# A table of crystals of space group I-4m2 with their effective hole mass and band gap

We calculated the effective hole mass and band gap of 12 crystals of space group I-4m2 with LDA in CP2K, and the table collects the results. The mean atomic mass is not a result of the calculations. It follows from the formula.

| crystal | mean atomic mass (u) | hole mass (mₑ) | band gap (eV) |
|---|---|---|---|
| Si2SnC3 | 35.2 | 0.471 | 1.16 |
| AlGa2N3 | 34.7 | 0.478 | 2.58 |
| Zn5TeS4 | 58.3 | 0.447 | 1.05 |
| Zn4CdSe5 | 76.9 | 0.191 | 0.97 |
| Al2InSbP2 | 58.7 | 0.210 | 0.92 |
| Al2TlP3 | 58.5 | 0.225 | 1.12 |
| VGaSi2O8 | 25.4 | 1.676 | 1.30 |
| Mg2Zn2CdTe5 | 93.0 | 0.260 | 1.36 |
| AlGa2AsP2 | 50.5 | 0.206 | 1.35 |
| AlIn2N3 | 49.8 | 0.223 | 0.61 |
| Zn4CdTe5 | 101.2 | 0.182 | 1.21 |
| ScVSi2O8 | 23.3 | 2.096 | 1.09 |

- The mean atomic mass and the effective hole mass tend to move in opposite directions: a higher mean atomic mass usually means a smaller effective hole mass.
- For Mg2Zn2CdTe5 and AlGa2AsP2, the mean atomic mass is 93.0 u and 50.5 u, and the effective hole mass is 0.260 mₑ and 0.206 mₑ. Here the crystal with the higher mean atomic mass has the larger effective hole mass, against the tendency.
- Zn5TeS4 and AlIn2N3 also do not follow the rule. Judged by mean atomic mass, Zn5TeS4 ranks above AlIn2N3 (58.3 u against 49.8 u), whereas its effective hole mass is larger than that of AlIn2N3, at 0.447 mₑ compared with 0.223 mₑ.
- Averaged over the 3 crystals that contain silicon, the effective hole mass is 1.414 mₑ. For the remaining crystals the mean is 0.269 mₑ.
- Among these crystals, Zn4CdTe5 has the smallest effective hole mass, 0.182 mₑ, while that of ScVSi2O8 is largest, 2.096 mₑ.